Table: volume per atom and density for crystals of space group P4/mmm

This page gives calculated volume per atom and density for 9 crystals of space group P4/mmm. The calculations were done in VASP 6.6.1 at the BLYP level. The mean atomic mass is simply derived from the formula, so it does not depend on the calculations.

```
crystal,mean atomic mass (u),volume per atom (Å³),density (g/cm³)
MgSi,26.2,18.54,2.35
TiO,31.9,17.50,3.03
Al2Cu,39.2,17.18,3.79
ZrB,51.0,18.22,4.65
TiAs,61.4,20.30,5.02
TiPd,77.1,16.33,7.84
MgTe2,93.2,32.72,4.73
NbRh,97.9,16.57,9.81
FePt,125.5,14.83,14.05
```

The highest density in the table belongs to FePt (14.05 g/cm³), the lowest density to MgSi (2.35 g/cm³). On the whole, the density and the mean atomic mass go up together: a higher density tends to come with a higher mean atomic mass.

The trend breaks for TiAs and MgTe2. TiAs has a density of 5.02 g/cm³ and MgTe2 one of 4.73 g/cm³, yet the mean atomic mass is 61.4 u for TiAs and 93.2 u for MgTe2, so lower for TiAs. MgTe2 is the less dense of the two even though its atoms are heavier. The reason is that they take up more room, with a volume per atom of 32.72 Å³ against 20.30 Å³ for TiAs. ZrB and MgTe2 have nearly the same density (4.65 g/cm³ and 4.73 g/cm³), but clearly different mean atomic masses (51.0 u and 93.2 u).

BLYP usually gives volumes slightly larger than measured ones, so the densities come out slightly too low.